Density of states near the Fermi level and density of crystals that contain vanadium

For 19 crystals that contain vanadium, we calculated the density of states near the Fermi level and density with PBEsol in Quantum ESPRESSO, and the results are gathered in the table below.

| crystal | DOS within 0.2 eV of the Fermi level (states/eV per atom) | density (g/cm³) |
|---|---|---|
| V4Au5 (I4/mmm) | 0.79 | 14.321 |
| TaV (P2_1/m) | 1.49 | 12.459 |
| Ta2VC3 (Immm) | 0.43 | 12.051 |
| Hf4VC5 (R-3m) | 0.29 | 11.877 |
| HfVMn (Imma) | 0.67 | 10.798 |
| Hf2VPtSi4 (Pm) | 0.48 | 9.482 |
| La2VMoN4 (P-6m2) | 0.36 | 8.250 |
| ZrV2Co2 (I4/mmm) | 0.81 | 7.247 |
| VCo3Si3Ge (R3) | 0.92 | 6.884 |
| VGaGe2 (R3m) | 0.72 | 6.806 |
| V2SeS (P-6m2) | 0.85 | 6.393 |
| VGaO2 (R-3m) | 0.63 | 5.895 |
| VC (WC type) | 0.86 | 5.791 |
| HfVS4 (R-3m) | 0.47 | 5.647 |
| TiVCN (P3m1) | 0.81 | 5.566 |
| Ti2VMoSi4 (Pmmm) | 0.61 | 5.342 |
| VMnO3 (R3c) | 0.54 | 5.141 |
| ScV2N2Cl (P-6m2) | 0.65 | 4.896 |
| VF2 (fluorite) | 0.65 | 4.489 |

We find no clear connection between the density and the density of states near the Fermi level in these crystals. For the density, the two extremes are V4Au5, at 14.321 g/cm³, and VF2, at 4.489 g/cm³.